Tabulated mean nearest-neighbour distance, density and net spin moment per atom of crystals that contain copper

For 8 crystals that contain copper, the mean nearest-neighbour distance, density and net spin moment per atom were calculated with PBEsol in GPAW 26.7.0. The results are given in the following table.

```
crystal,structure,mean nearest-neighbour distance (Å),density (g/cm³),net moment per atom (μB)
MgCuO2,P-6m2,2.0115,4.577,0.09
CoNiCu3Pt,P4mm,2.4956,11.775,0.36
CoCuAu4Sn2,I4mm,2.7337,14.007,0.17
HfAl2Cu2SnO8,Imm2,1.9646,6.486,0.03
Al3CoCu2,P4/mmm,2.5070,5.961,0.06
CoCu,Imma,2.4854,9.281,0.82
RbMnCuS2,I-4m2,2.5655,4.411,0.00
Ba2CuTeO6,I4/mmm,2.1334,7.004,0.10
```

At 0.82 μB, the net spin moment per atom of CoCu is the largest in this set. That of RbMnCuS2, at 0.00 μB, is the smallest. The data indicate that density and net spin moment per atom tend to increase together. A higher density is mostly accompanied by a larger net spin moment per atom. The tendency is not followed by CoCuAu4Sn2 and CoCu. Here CoCuAu4Sn2 has the higher density, 14.007 g/cm³ compared with 9.281 g/cm³, while its net spin moment per atom of 0.17 μB is smaller than the value of 0.82 μB for CoCu. A second exception is given by HfAl2Cu2SnO8 and MgCuO2. Of the two, the higher density belongs to HfAl2Cu2SnO8 (6.486 g/cm³, against 4.577 g/cm³ for MgCuO2), while its net spin moment per atom of 0.03 μB is nonetheless smaller than the 0.09 μB of MgCuO2. A mean net spin moment per atom of 0.35 μB is obtained for the 4 crystals that contain cobalt, against 0.06 μB for all others.

Calculations of this kind do not establish whether all of these crystals can be made, and some of them exist only on paper.